The maximum zone-centre phonon frequency without LO shift, density and mean nearest-neighbour distance of 9 crystals of the CsCl type were calculated with PET-MAD-S 1.6 in UPET and are tabulated below. Mean atomic mass is fixed by the formula and needs no calculation.

| crystal | max. phonon at Γ, no LO shift (cm⁻¹) | density (g/cm³) | mean nearest-neighbour distance (Å) | mean atomic mass (u) |
|---|---|---|---|---|
| AlCu | 258.5 | 5.8 | 2.5614 | 45 |
| ZnPd | 190.4 | 10.2 | 2.6261 | 86 |
| GaAg | 115.0 | 8.5 | 2.8266 | 89 |
| YAg | 115.6 | 6.8 | 3.1462 | 98 |
| AgRu | 218.8 | 11.4 | 2.7043 | 104 |
| AlPt | 215.7 | 12.7 | 2.6619 | 111 |
| GaIr | 170.1 | 15.7 | 2.6182 | 131 |
| CuHg | 136.3 | 13.5 | 2.7611 | 132 |
| CsAu | 58.5 | 7.1 | 3.6846 | 165 |

Of the crystals listed, CsAu has the largest mean nearest-neighbour distance (3.6846 Å) and AlCu the smallest mean nearest-neighbour distance (2.5614 Å). In most cases the mean nearest-neighbour distance is smaller where the maximum zone-centre phonon frequency without LO shift is higher. Although the maximum zone-centre phonon frequency without LO shift of AgRu is higher than that of GaIr (218.8 cm⁻¹ against 170.1 cm⁻¹), its mean nearest-neighbour distance is larger (2.7043 Å against 2.6182 Å).